The following 6 crystals of space group R3m that contain platinum were calculated with PBEsol. The program was CP2K 2026.2. The table shows their lattice parameter c and density of states near the Fermi level. Unlike the other columns, the mean atomic mass requires no calculation. The formula determines it.

```
crystal  mean atomic mass (u)   c (Å)  DOS within 0.2 eV of the Fermi level (states/eV per atom)
Sr2ZnPt                   109  23.119                                                      0.565
Sr2LiPt                    94  23.066                                                      0.640
Sr2CdPt                   121  22.527                                                      0.588
Sr2AgPt                   120  22.383                                                      0.612
Sr2HgPt                   143  22.107                                                      0.584
NiPtTe2                   127  19.512                                                      0.544
```

At the top of the range lies Sr2ZnPt, with a lattice parameter c of 23.119 Å. At the bottom lies NiPtTe2, with 19.512 Å. The mean atomic mass and the lattice parameter c tend to move in opposite directions. Where the mean atomic mass is higher, the lattice parameter c is mostly smaller. Compare Sr2ZnPt and Sr2LiPt. The mean atomic mass of Sr2ZnPt is higher, at 109 u against 94 u. Yet its lattice parameter c is larger: 23.119 Å against 23.066 Å. Going down the group in the series Sr2ZnPt 23.119 Å, Sr2CdPt 22.527 Å, Sr2HgPt 22.107 Å, the lattice parameter c falls steadily.